For 6 crystals that contain copper, the net spin moments per atom were calculated with LDA+U using VASP, and the results are gathered in the following table. The calculations start from crystal structures that had already been relaxed with PBEsol. Unlike the other columns, the mean atomic mass is not calculated but simply follows from the formula of each crystal.

```
crystal      structure  net moment per atom (μB)  mean atomic mass (u)
CuSnO3            C2/m                      0.20                  46.1
GaCuO2            P3m1                      0.04                  41.3
ZrCuWO6         P4_2nm                      0.11                  48.3
Ga2CuO4         spinel                      0.14                  38.1
Rb2CuBr2Cl2       Cmce                      0.14                  66.5
CuRh2O4         spinel                      0.07                  47.6
```

In this table, the mean atomic mass and the net spin moment per atom do not appear to be related in any clear way. Of all the crystals listed, CuSnO3 shows the largest net spin moment per atom (0.20 μB), while the smallest net spin moment per atom belongs to GaCuO2 (0.04 μB).